**Effective electron masses of crystals that contain oxygen from calculation**

The table lists the effective electron masses of 14 crystals that contain oxygen, calculated with SCAN in VASP. The crystal structures were relaxed beforehand with PBEsol. The mean atomic mass is not a calculated result but follows directly from the formula.

```
crystal    structure  electron mass (mₑ)  mean atomic mass (u)
Ba2HfPbO6     P4/mmm                0.20                  75.6
LaScCdO4        I4mm                0.68                  51.5
Li4TeSeO8       Amm2                0.72                  25.9
Ba2ScTaO6     P4/mmm                0.62                  59.7
Sr2ZrPbO6       P4mm                0.26                  57.0
KYZr2O6       P4/mmm                0.54                  40.6
ScIn3O6          R-3                0.28                  48.5
BiSbO4          C2/c                0.68                  65.8
Sr2TiPbO6     P4/mmm                0.22                  52.6
ScGaIn2O6         R3                0.30                  44.0
Ba2ZrSnO6     P4/mmm                0.32                  58.1
LiBiO3          R-3c                0.56                  52.8
CaSnO2          Pmma                0.27                  47.7
KScSn2O6      P4/mmm                0.26                  41.7
```

For these crystals, the effective electron mass and the mean atomic mass appear unrelated.